**Calculated elastic constant C44, lattice parameter a and elastic constant C11 of crystals with the Heusler structure**

This table gives the elastic constant C44, lattice parameter a and elastic constant C11 for 17 crystals with the Heusler structure. The values come from calculations with HSE06, done in the unnamed plane-wave code.

| crystal | C44 (GPa) | a (Å) | C11 (GPa) |
|---|---|---|---|
| MgScCu2 | 47 | 6.41 | 110.61 |
| TiTaW2 | 65 | 6.39 | 301.30 |
| Ta2IrW | 135 | 6.39 | 458.63 |
| TaW2Mo | 104 | 6.37 | 499.69 |
| FeCo2Pb | 63 | 6.13 | 160.82 |
| Al2NiAg | 74 | 6.06 | 162.59 |
| Al2CuIr | 112 | 5.98 | 209.86 |
| Al2NiPt | 100 | 5.95 | 209.97 |
| V2FeW | 101 | 5.91 | 485.41 |
| V2FeMo | 98 | 5.88 | 494.72 |
| Al2NiRh | 112 | 5.86 | 165.16 |
| Al2NiCu | 115 | 5.83 | 190.38 |
| Al2CoNi | 126 | 5.75 | 249.08 |
| LiIr2Si | 128 | 5.75 | 515.86 |
| FeCo2Ge | 137 | 5.72 | 292.38 |
| V2CrFe | 107 | 5.70 | 550.39 |
| LiCo2Si | 153 | 5.38 | 377.47 |

In most cases, a higher elastic constant C44 goes with a smaller lattice parameter a. Compare Ta2IrW with V2FeMo. The elastic constant C44 is higher for Ta2IrW (135 GPa) than for V2FeMo (98 GPa). Still, the lattice parameter a of Ta2IrW is larger, at 6.39 Å against 5.88 Å. The lattice parameter a averages 6.38 Å over the 3 crystals that contain tantalum. Over the rest it averages 5.88 Å.